We report the maximum gap near the Fermi level and maximum atomic spin moment of 13 point defects in crystals that contain oxygen, calculated at the optB86b-vdW level with VASP. Structural relaxation was carried out beforehand at the PBEsol level.

```
crystal   crystal structure                                                               defect  max. gap near the Fermi level (eV)  max. spin moment of an atom (μB)
ZrMnO3                  R-3                                    Mn interstitial, cell of 41 atoms                                0.90                              4.35
ZrO2               P4_2/nmc                                           Ni-doped, cell of 24 atoms                                2.62                              1.97
MgNb2O6             P-42_1m                                           Ir-doped, cell of 36 atoms                                1.02                              1.00
Au2O3                  Fdd2                                            N-doped, cell of 30 atoms                                0.88                              0.58
HfO2               P4_2/nmc  Hf vacancy, −3% biaxial strain in the (001) plane, cell of 23 atoms                                3.32                              0.51
NaNbO3                  R3c                                                              16.7% N                                0.97                              0.49
WO3                  P2_1/c                                                              8.33% N                                0.37                              0.47
YNbO4                  C2/c                                                              12.5% N                                2.33                              0.47
YTaO4                  P2_1                                            N-doped, cell of 24 atoms                                2.20                              0.44
BaNiO3               P6_3mc                                           Ag-doped, cell of 30 atoms                                0.42                              0.29
Al3GaO6                  Cm                                           Pb-doped, cell of 30 atoms                                2.02                              0.26
SnPbB2O6                R-3                                          B vacancy, cell of 39 atoms                                2.97                              0.15
Mg5ZnO6                Amm2                                         Zn vacancy, cell of 47 atoms                                2.92                              0.00
```

Comparison of the maximum gap near the Fermi level with the maximum atomic spin moment reveals no consistent trend across these crystals. Of the crystals considered, the Mn interstitial in ZrMnO3 has the largest maximum atomic spin moment, at 4.35 μB, whereas the Zn vacancy in Mg5ZnO6 has the smallest, at 0.00 μB.